# Table of ionisation energy and electron affinity: films with (100) faces

Calculated with PBE in VASP, the ionisation energy and electron affinity of 8 films with (100) faces are collected in the table below. All calculations use structures previously relaxed with PBEsol.

| crystal | crystal structure | film | ionisation energy (eV) | electron affinity (eV) |
|---|---|---|---|---|
| ZrO2(100) | P4_2/nmc | 3.6 Å | 6.11 | 2.5 |
| KAgTe(100) | P4/nmm | 14.2 Å | 3.51 | 2.6 |
| NaLaCd4P4(100) | P2/m | 7.0 Å | 4.26 | 3.2 |
| Si2Ge3Sn(100) | I-4m2 | 4.1 Å, H-capped | 4.67 | 3.2 |
| HfPtGe2(100) | Pmn2_1 | 3.8 Å | 4.15 | 4.0 |
| Pb3Te2S(100) | I4/mmm | 11.1 Å | 4.41 | 4.3 |
| Al2GaInN4(100) | I-4 | 6.8 Å | 4.72 | 4.5 |
| PdSeS(100) | Pca2_1 | 8.5 Å | 5.10 | 5.0 |

Of all entries, PdSeS(100) reaches the largest electron affinity (5.0 eV) and ZrO2(100) the smallest (2.5 eV). The ionisation energy and the electron affinity vary here without an evident connection. For Si2Ge3Sn(100), the ionisation energy is 4.67 eV and the electron affinity 3.2 eV. For Al2GaInN4(100), these are 4.72 eV and 4.5 eV, close in the first but not in the second.